Calculated change in volume per atom, maximum gap near the Fermi level and distance to the site's neighbours for point defects in crystals that contain nitrogen

This memo covers 10 point defects in crystals that contain nitrogen. For each one the table gives the change in volume per atom, maximum gap near the Fermi level and distance to the site's neighbours, calculated with PBEsol in VASP.

```
crystal      crystal structure                      defect  change in volume (%)  max. gap near the Fermi level (eV)  mean distance to neighbours (Å)
Al3Ga3In2N8                 Pm  Mn-doped, cell of 32 atoms                 0.549                               0.308                             1.98
TaNbN2                    Imm2                      20% Zr                 1.065                               0.392                             2.27
AlIn2N3                     Cm                      25% Si                -0.234                               0.415                             1.82
B3PN2                       Cm   S-doped, cell of 36 atoms                 3.445                               0.601                             1.89
ZnSiN2                     R3m                     14.3% B                -3.154                               1.138                             1.43
Al2Ga3InN6                P3m1   C-doped, cell of 36 atoms                 0.264                               1.239                             2.01
Ge3N4                    Fd-3m                     12.5% C                 1.876                               1.260                             1.99
YScGa4N6                    Cm                      25% Zn                 0.734                               2.312                             2.00
BN                 zinc blende   F-doped, cell of 32 atoms                 2.580                               2.603                             1.85
Al5GaN6                   P3m1  Sc-doped, cell of 48 atoms                 1.381                               3.382                             2.03
```

Distance to the site's neighbours and change in volume per atom do not appear to be related in any obvious way here. I find the largest distance to the site's neighbours for TaNbN2 with 20% Zr, 2.27 Å, and the smallest distance to the site's neighbours for ZnSiN2 with 14.3% B, 1.43 Å. I compared AlIn2N3 with 25% Si and F-doped BN: the distance to the site's neighbours is 1.82 Å for AlIn2N3 with 25% Si and 1.85 Å for F-doped BN, nearly equal, while the change in volume per atom is -0.234 % for AlIn2N3 with 25% Si and 2.580 % for F-doped BN.